The table lists effective electron mass, bulk modulus and lattice parameter a for 12 crystals with the cubic perovskite structure. All values were calculated with PBE in Quantum ESPRESSO 7.5.

```
crystal  electron mass (mₑ)  bulk modulus (GPa)   a (Å)
CsCaF3                0.459               47.24  4.5778
TlPbI3                0.171               15.46  6.3372
KNiF3                 2.263               75.52  4.0697
YAlO3                 0.469              199.84  3.7172
CaTiO3                0.564              176.22  3.8823
CsPbI3                0.178               14.87  6.3985
GaBiO3                0.205              172.50  3.8992
CsPbBr3               0.226               18.65  6.0066
CsSrF3                0.473               39.09  4.8205
CsPbCl3               0.288               21.94  5.7255
RbMgF3                0.474               64.55  4.1295
MgTlH3                0.253               39.24  4.0384
```

- A larger lattice parameter a mostly goes with a lower bulk modulus in this table.
- Compare RbMgF3 with MgTlH3. RbMgF3 has the larger lattice parameter a (4.1295 Å against 4.0384 Å), but its bulk modulus is higher (64.55 GPa against 39.24 GPa).
- YAlO3 has the highest bulk modulus in the table, 199.84 GPa. CsPbI3 has the lowest bulk modulus, 14.87 GPa.